**Crystals of space group Pmma that contain oxygen: density and lattice parameter a**

Calculations with PET-OMat-S in UPET 0.3.1 gave the density and lattice parameter a of the 9 crystals of space group Pmma that contain oxygen in this table. The mean atomic mass needs no calculation of the crystal. The formula gives it.

| crystal | density (g/cm³) | a (Å) | mean atomic mass (u) |
|---|---|---|---|
| HfWO5 | 8.1 | 7.47 | 63.2 |
| WMoO6 | 5.4 | 7.62 | 47.0 |
| WSiO5 | 5.8 | 5.45 | 41.7 |
| WMoO5 | 6.8 | 7.14 | 51.4 |
| TiSiO4 | 1.9 | 5.48 | 23.3 |
| VWO5 | 6.4 | 6.92 | 45.0 |
| SiGeO4 | 2.4 | 5.43 | 27.5 |
| RuWO5 | 7.3 | 6.94 | 52.1 |
| TaWO5 | 8.2 | 7.40 | 63.5 |

As a tendency, the mean atomic mass is higher where the lattice parameter a is larger. WMoO6 and RuWO5 go against it. Although the lattice parameter a of WMoO6 (7.62 Å) is larger than that of RuWO5 (6.94 Å), its mean atomic mass (47.0 u) is lower than the 52.1 u of RuWO5. Compare WSiO5 (lattice parameter a 5.45 Å, mean atomic mass 41.7 u) with TiSiO4 (lattice parameter a 5.48 Å, mean atomic mass 23.3 u): close in lattice parameter a, clearly apart in mean atomic mass. WMoO6 has the largest lattice parameter a in the table, 7.62 Å. SiGeO4 has the smallest lattice parameter a, 5.43 Å. The 3 crystals that contain silicon have a mean lattice parameter a of 5.45 Å, the others one of 7.25 Å.